This brief collects calculated values of volume per atom, maximum zone-centre phonon frequency without LO shift and formation energy for 7 crystals that contain palladium. All calculations were done with PBEsol in the unnamed code.

| crystal | volume per atom (Å³) | max. phonon at Γ, no LO shift (cm⁻¹) | formation energy (eV/atom) |
|---|---|---|---|
| InPd5 (P-62m) | 15.3 | 214 | -0.3110 |
| Pd6SiGe2 (P-62m) | 14.4 | 366 | -0.6602 |
| Pd2Pt7 (P-31m) | 14.9 | 198 | -0.0191 |
| AlCuPd2 (I4/mmm) | 13.4 | 282 | -0.6473 |
| PdSn2 (fluorite) | 22.3 | 142 | -0.4328 |
| CuAuPd4Sn2 (Pmmm) | 15.8 | 201 | -0.3756 |
| NiPdGe2 (P2_1/m) | 14.5 | 266 | -0.4270 |

On the whole, the maximum zone-centre phonon frequency without LO shift and the volume per atom move in opposite directions: a higher maximum zone-centre phonon frequency without LO shift mostly goes with a smaller volume per atom. One exception is InPd5. Its maximum zone-centre phonon frequency without LO shift of 214 cm⁻¹ is higher than the 198 cm⁻¹ of Pd2Pt7, but its volume per atom, 15.3 Å³, is larger than that of Pd2Pt7, 14.9 Å³. The highest maximum zone-centre phonon frequency without LO shift in the table belongs to Pd6SiGe2, at 366 cm⁻¹, and the lowest to PdSn2, at 142 cm⁻¹.